Calculated mean nearest-neighbour distance, minimum optical phonon frequency and density of crystals of three elements

Listed here are the mean nearest-neighbour distance, minimum optical phonon frequency and density of 10 crystals of three elements. Each value was computed with PET-OMat-S in UPET.

| crystal | mean nearest-neighbour distance (Å) | min. optical phonon at Γ (cm⁻¹) | density (g/cm³) |
|---|---|---|---|
| MgCu2Ge (Heusler) | 2.6622 | 94.61 | 6.40 |
| VGaC2 (P6_3mc) | 1.9267 | 69.81 | 4.96 |
| YMgGe (P6_3/mmc) | 2.8494 | 55.29 | 4.71 |
| Ga2Si3Ge (F222) | 2.5708 | −45.70 | 4.75 |
| CuRhMo2 (P4mm) | 2.6345 | −67.23 | 10.26 |
| Ta3NbGe4 (Pmmm) | 2.6286 | −76.47 | 10.50 |
| NiBiO3 (P4mm) | 2.0311 | −101.16 | 8.71 |
| MgCuO2 (R-3m) | 2.1241 | −128.46 | 5.13 |
| TaBC2 (P6_3mc) | 1.7896 | −134.61 | 8.31 |
| W3MoO12 (P4) | 1.8680 | −135.61 | 6.14 |

In general, the higher the minimum optical phonon frequency, the larger the mean nearest-neighbour distance. Compare VGaC2 and Ta3NbGe4. The minimum optical phonon frequency is higher for VGaC2 (69.81 cm⁻¹) than for Ta3NbGe4 (−76.47 cm⁻¹). The mean nearest-neighbour distance is smaller for VGaC2 (1.9267 Å) than for Ta3NbGe4 (2.6286 Å). The 3 crystals that contain oxygen have a mean minimum optical phonon frequency of −121.74 cm⁻¹. The rest average −14.90 cm⁻¹.

A negative entry in this table is an imaginary frequency. Such a frequency shows that this form of the structure is not stable.